For 10 crystals of space group P4/mmm, we calculated the density, formation energy and maximum zone-centre phonon frequency without LO shift with PET-OMat-S, using UPET 0.3.1. The results are collected in the table below.

| crystal | density (g/cm³) | formation energy (eV/atom) | max. phonon at Γ, no LO shift (cm⁻¹) |
|---|---|---|---|
| Al4Co2NiPt | 7.962 | -0.691 | 355.93 |
| Ti2NbAl12Mo | 4.032 | -0.378 | 360.02 |
| CaSn2PbSe6 | 5.355 | -0.284 | 208.39 |
| GaSnTe2 | 6.202 | -0.224 | 81.97 |
| TiAlAg2 | 7.121 | -0.036 | 223.03 |
| BiSb | 8.372 | 0.080 | 63.72 |
| TaRuC2 | 11.906 | 0.153 | 566.18 |
| PtW2Si5 | 10.200 | 0.229 | 300.93 |
| Cu2PtW | 14.893 | 0.320 | 190.21 |
| CdRe6GeC2 | 15.738 | 0.536 | 814.77 |

The density ranges from 4.032 g/cm³ for Ti2NbAl12Mo to 15.738 g/cm³ for CdRe6GeC2. As a rule, though not without exceptions, the crystals with the higher formation energies also show the higher densities. An example that departs from the trend is CaSn2PbSe6. Its formation energy of -0.284 eV/atom lies above the -0.691 eV/atom of Al4Co2NiPt, yet its density is lower: 5.355 g/cm³ against 7.962 g/cm³.